The unnamed code was used with PBEsol for all entries. The table holds maximum zone-centre phonon frequency without LO shift and density. It covers 9 crystals that contain sulfur.

| crystal | structure | max. phonon at Γ, no LO shift (cm⁻¹) | density (g/cm³) |
|---|---|---|---|
| TeSO6 | R-3 | 772 | 5.5 |
| Li12Sc4SO11 | Amm2 | 701 | 2.4 |
| Al2Cu2TeS3 | C2 | 421 | 4.2 |
| Zn3CdSeS3 | P3m1 | 336 | 4.7 |
| Zn2InCuS4 | I-42m | 335 | 4.5 |
| CsCu3S2 | C2/m | 326 | 5.7 |
| Mg2ZnHgS4 | P4mm | 301 | 5.1 |
| In2Cu2Te3S | C2 | 293 | 5.9 |
| Hg4Te2SeS | P3m1 | 232 | 7.9 |

Compare the density with the maximum zone-centre phonon frequency without LO shift. Crystals with a higher density mostly have a lower maximum zone-centre phonon frequency without LO shift. This is a tendency, not a rule. Not every pair fits. TeSO6 has the higher density, 5.5 g/cm³ compared with 4.5 g/cm³ for Zn2InCuS4. Its maximum zone-centre phonon frequency without LO shift, 772 cm⁻¹, is higher than the 335 cm⁻¹ of Zn2InCuS4. The mean density is 5.9 g/cm³ for the 4 crystals that contain tellurium. It is 4.5 g/cm³ for the remaining ones. Hg4Te2SeS has the highest density in the table, at 7.9 g/cm³. Li12Sc4SO11 has the lowest, at 2.4 g/cm³.